**Crystals that contain indium: density, formation energy and mean nearest-neighbour distance**

The density, formation energy and mean nearest-neighbour distance given here for 10 crystals that contain indium are computed values. They come from PET-MAD-S 1.6 calculations carried out with UPET 0.3.1. The mean atomic mass is not a calculated result. It follows directly from the chemical formula.

```
crystal             density (g/cm³)  formation energy (eV/atom)  mean atomic mass (u)  mean nearest-neighbour distance (Å)
InAuPd2Sn2 (P-3m1)             10.5                     −0.2606                 127.0                                2.784
InPbBiTe4 (I-4m2)               6.9                     −0.2629                 148.8                                3.008
InC (P6_3/mmc)                  6.6                      1.2863                  63.4                                2.219
AlIn2Sb2As (C2/m)               6.0                     −0.0109                  95.8                                2.717
CuInS2 (C2/m)                   5.7                     −0.4935                  60.6                                2.569
In7Sb5As2 (R3m)                 5.6                     −0.2599                 111.6                                2.745
YSc3InN5 (R3m)                  5.6                     −1.6962                  40.9                                2.285
In10Sb3As6P (P1)                5.5                     −0.3190                  99.7                                2.655
Ga2InAs3 (Imm2)                 5.4                     −0.4120                  79.8                                2.483
Al2InN3 (Imm2)                  4.9                     −1.0996                  35.1                                1.930
```

The mean nearest-neighbour distance of InPbBiTe4 is the largest in this set, at 3.008 Å. At the other end, Al2InN3 has a mean nearest-neighbour distance of 1.930 Å. Sorting by mean nearest-neighbour distance roughly sorts the crystals by mean atomic mass as well. Where the mean nearest-neighbour distance is larger, the mean atomic mass is usually higher. The trend does not hold for AlIn2Sb2As and In10Sb3As6P. AlIn2Sb2As has a larger mean nearest-neighbour distance than In10Sb3As6P (2.717 Å and 2.655 Å). Its mean atomic mass of 95.8 u is still lower than the 99.7 u of In10Sb3As6P.